Computed change in volume per atom, maximum gap near the Fermi level and distance to the site's neighbours for point defects in crystals that contain oxygen

Here are the calculated change in volume per atom, maximum gap near the Fermi level and distance to the site's neighbours of 13 point defects in crystals that contain oxygen. Method: PBEsol, run in VASP.

| crystal | crystal structure | defect | change in volume (%) | max. gap near the Fermi level (eV) | mean distance to neighbours (Å) |
|---|---|---|---|---|---|
| MgZn2CdO4 | Pm | 25% N | 0.321 | 0.20 | 2.0501 |
| SnSiO4 | Cmmm | 12.5% N | 1.690 | 0.63 | 2.0575 |
| ZnO | wurtzite | Hf-doped, cell of 36 atoms | 3.178 | 0.67 | 1.9682 |
| La2Pt2O7 | Fd-3m | Sc-doped, cell of 44 atoms | -2.264 | 0.91 | 2.3218 |
| NbNO | P2_1/c | 12.5% C | 0.606 | 0.93 | 2.1340 |
| MgZn2O3 | Cm | 25% Ga | 2.248 | 0.95 | 1.9413 |
| TiSiN2O | Cm | 16.7% F | 0.002 | 2.10 | 1.9246 |
| AlBiO3 | R3c | 12.5% Sn | 3.282 | 2.57 | 2.0393 |
| SrTiO3 | cubic perovskite | 25% In | 5.505 | 2.66 | 2.0858 |
| TiSnO4 | F-43m | Ga-doped, cell of 24 atoms | 0.041 | 3.39 | 1.8040 |
| Si2N2O | Cmc2_1 | Na-doped, cell of 30 atoms | 1.471 | 4.07 | 2.3342 |
| MgO | rock salt | Zn-doped, cell of 54 atoms | 0.166 | 4.31 | 2.1321 |
| LuBO3 | R-3c | 16.7% Zn | 2.753 | 4.41 | 1.8190 |

We see no clear link between the distance to the site's neighbours and the maximum gap near the Fermi level here. The mean distance to the site's neighbours is 1.9381 Å for the 3 crystals that contain titanium and 2.0797 Å for the rest.